**Crystals that contain cadmium: band gaps**

The table below lists the band gaps of 12 crystals that contain cadmium, calculated with HSE06@PBE in GPAW. Before the calculations, each structure was relaxed using PBEsol. The mean atomic mass column is derived from the formula of each crystal, not calculated.

```
crystal,band gap (eV),mean atomic mass (u)
Cd5Te4Se (R3m),1.1,115
Ba2CdAs2 (Cmc2_1),1.1,107
Cd6TeSe2S3 (Cm),1.3,88
CaCd2As2 (P-3m1),1.0,83
MgCdSe2 (Amm2),2.3,74
ZnCd2S3 (I-4m2),2.3,64
Cd3BrCl3F2 (Fmm2),3.7,62
MgCdSeS (Pc),2.6,62
Nb2Cd2O7 (Fd-3m),3.6,48
ZnCdGeO4 (Pmc2_1),2.6,45
Na2CdCl4 (Pbam),5.1,43
MgZn4CdO6 (P3),2.6,41
```

In general, the larger the band gap, the lower the mean atomic mass, although the trend is not strict. Compare Cd3BrCl3F2 and MgZn4CdO6: the band gap is 3.7 eV for Cd3BrCl3F2 and 2.6 eV for MgZn4CdO6, so Cd3BrCl3F2 has the larger band gap. Its mean atomic mass, however, is higher: 62 u against 41 u. The largest band gap in the table belongs to Na2CdCl4, with 5.1 eV. The smallest belongs to CaCd2As2, with 1.0 eV.